Change in volume per atom and maximum gap near the Fermi level in point defects in crystals that contain gallium

This table holds change in volume per atom and maximum gap near the Fermi level of 8 point defects in crystals that contain gallium. Each value is an LDA result from the unnamed code.

<table>
<tr><th>crystal</th><th>crystal structure</th><th>defect</th><th>change in volume (%)</th><th>max. gap near the Fermi level (eV)</th></tr>
<tr><td>GaAs</td><td>wurtzite</td><td>Sn-doped, cell of 48 atoms</td><td>1.7</td><td>0.4</td></tr>
<tr><td>K2Ga3</td><td>I4/mmm</td><td>3.33% Hg</td><td>0.3</td><td>0.2</td></tr>
<tr><td>GaAlP2</td><td>R3m</td><td>25% Si</td><td>-1.3</td><td>1.2</td></tr>
<tr><td>AlGaInAs3</td><td>Cm</td><td>Mg-doped, cell of 36 atoms</td><td>0.8</td><td>0.5</td></tr>
<tr><td>Al2GaP3</td><td>P3m1</td><td>Zn-doped, cell of 24 atoms</td><td>-0.3</td><td>1.2</td></tr>
<tr><td>Al2Ga2As3P</td><td>R3m</td><td>Ge-doped, cell of 32 atoms</td><td>0.6</td><td>0.6</td></tr>
<tr><td>ScAlGaInO6</td><td>R3</td><td>Pb-doped, cell of 40 atoms</td><td>1.4</td><td>1.5</td></tr>
<tr><td>InGaZnO4</td><td>R3m</td><td>Sn-doped, cell of 28 atoms</td><td>3.7</td><td>0.9</td></tr>
</table>

Of all entries, Sn-doped InGaZnO4 shows the largest change in volume per atom (3.7 %) and GaAlP2 with 25% Si the smallest (-1.3 %). Sorting by maximum gap near the Fermi level does not bring out any clear order in change in volume per atom. Of the crystals listed, 3 contain phosphorus. For them the change in volume per atom averages -0.3 %. The remaining crystals average 1.6 %.